## Band gap and volume per atom of crystals that contain oxygen

Listed here are 7 crystals that contain oxygen and their band gap and volume per atom, each value calculated by GPAW 26.7.0 with PBE+U.

```
crystal                   band gap (eV)  volume per atom (Å³)
CuWO3 (cubic perovskite)           0.00                  11.8
AgWO3 (cubic perovskite)           0.00                  12.2
CaO (rock salt)                    3.69                  14.2
Ni3O4 (Fd-3m)                      0.00                   9.5
LuInCu2O4 (P-3m1)                  0.78                  14.6
LiWO3 (cubic perovskite)           0.00                  11.8
MnPbO4 (Cmmm)                      0.00                  12.2
```

Crystals with a larger band gap mostly have a larger volume per atom, with some exceptions. CaO and LuInCu2O4 go against this: CaO has the larger band gap (3.69 eV against 0.78 eV) but the smaller volume per atom (14.2 Å³ against 14.6 Å³). The volume per atom of LuInCu2O4, 14.6 Å³, is the largest in the table. That of Ni3O4, 9.5 Å³, is the smallest.